## Calculated maximum atomic spin moment and density of states near the Fermi level of point defects in crystals that contain copper

For 6 point defects in crystals that contain copper, the maximum atomic spin moment and density of states near the Fermi level were calculated with LDA, using SIESTA, and are given below. Before these calculations, all structures had been relaxed with r2SCAN.

| crystal | crystal structure | defect | max. spin moment of an atom (μB) | DOS within 0.4 eV of the Fermi level (states/eV per atom) |
|---|---|---|---|---|
| Mg6GaCu | Amm2 | Mn-doped, cell of 32 atoms | 3.56 | 0.38 |
| Cu | fcc | Cr-doped, cell of 27 atoms | 3.12 | 0.31 |
| CrCuSe2 | R3m | 14.3% Co | 3.02 | 0.40 |
| CuAu | P4/mmm | Co-doped, cell of 32 atoms | 1.56 | 0.38 |
| NiCu9 | P-6m2 | 11.1% Ag | 0.08 | 0.46 |
| Al3CoCuIr | P4mm | Cd-doped, cell of 24 atoms | 0.00 | 0.34 |

In this set of crystals, the maximum atomic spin moment gave no clear indication of the density of states near the Fermi level.